The table collects calculated effective electron mass and minimum direct gap for 11 crystals that contain indium. The method was PW91, and the program GPAW 26.7.0.

| crystal | electron mass (mₑ) | minimum direct gap (eV) |
|---|---|---|
| AlIn2N3 (I-4m2) | 0.08 | 0.4 |
| GaInP2 (R3m) | 0.06 | 0.5 |
| GaInO3 (R-3) | 0.17 | 1.7 |
| Ba2InAgO4 (P4/mmm) | 0.27 | 1.5 |
| ScInN2 (R-3m) | 0.72 | 2.4 |
| Ca2InAgO4 (P4/mmm) | 0.35 | 1.8 |
| ScAlInN3 (P3m1) | 0.54 | 2.3 |
| AlIn2P3 (I-4m2) | 0.10 | 1.1 |
| Sr2InAgO4 (P4/mmm) | 0.31 | 1.7 |
| AlGaInP3 (Imm2) | 0.12 | 1.3 |
| InP (zinc blende) | 0.04 | 0.4 |

In the series Ca2InAgO4 1.8 eV, Sr2InAgO4 1.7 eV, Ba2InAgO4 1.5 eV, only one element changes, moving down its group, and the minimum direct gap falls at each step. By and large, effective electron mass and minimum direct gap rise together in this table, with a larger effective electron mass usually meaning a larger minimum direct gap. Compare AlIn2N3 with GaInP2. The effective electron mass of AlIn2N3 is 0.08 mₑ, that of GaInP2 0.06 mₑ, and yet the minimum direct gap of AlIn2N3 (0.4 eV) is smaller than that of GaInP2 (0.5 eV).